Crystals that contain carbon and their densities of states near the Fermi level

This section reports the densities of states near the Fermi level of 16 crystals that contain carbon. The values were computed at the LDA level using GPAW 26.7.0. The geometries used here come from an earlier relaxation with PBE. Unlike the other columns, the mean atomic mass comes from the formula alone.

| crystal | mean atomic mass (u) | DOS within 0.2 eV of the Fermi level (states/eV per atom) |
|---|---|---|
| ScRe5Sn2C2 (I4/mmm) | 123.74 | 0.88 |
| Sn7C (P-43m) | 105.37 | 0.38 |
| TaBiC2 (P3m1) | 103.49 | 0.36 |
| TaW2CN2 (P3m1) | 98.11 | 0.33 |
| TaWC2 (P4/mmm) | 97.20 | 0.41 |
| TaC (P6_3mc) | 96.48 | 0.37 |
| TaSbC2 (P3m1) | 81.68 | 0.44 |
| TiWC (P3m1) | 81.24 | 0.37 |
| GeSn2C (Pmm2) | 80.52 | 0.46 |
| Hf2VCN2 (P3m1) | 74.66 | 0.39 |
| Ta2NbV2CrC4 (Pm) | 65.67 | 0.60 |
| MoC (WC type) | 53.98 | 0.22 |
| TiCrAlC (P6_3mc) | 34.71 | 0.58 |
| MoSi2C3 (Imm2) | 31.36 | 0.46 |
| TiC (P6_3mc) | 29.94 | 0.13 |
| Si3C (Pmma) | 24.07 | 0.15 |

The density of states near the Fermi level does not follow the mean atomic mass in any evident way.